# Summary of band gaps across crystals of space group R3m

For 8 crystals of space group R3m, the table lists band gaps. These are calculated values, obtained with PBE in CP2K. Bear in mind that the structures were relaxed with a different method, PBE+D3(BJ), before these runs. I worked out the mean atomic mass from each formula, so it isn't a product of the calculations.

```
crystal     mean atomic mass (u)  band gap (eV)
TaNbMo2O11                  42.8           2.37
WO2                         71.9           1.04
Y2TeSeO                     80.1           0.37
NbBiC2                      81.5           0.25
VTeSe                       85.8           0.00
ScNbPS2                     46.6           0.00
NiPtTe2                    127.2           0.00
ZrTeSe                      99.3           0.00
```

The mean band gap is 1.26 eV for the 3 crystals that contain oxygen and 0.05 eV for all the others. Broadly, the larger the band gap, the lower the mean atomic mass, though the rule is not strict. The trend breaks down for NbBiC2 and ScNbPS2. Although NbBiC2 has the larger band gap of the two (0.25 eV and 0.00 eV), its mean atomic mass is higher than that of ScNbPS2 (81.5 u and 46.6 u).

Bear in mind that these calculations say nothing about whether every one of these crystals can be made. Some are known only as predictions.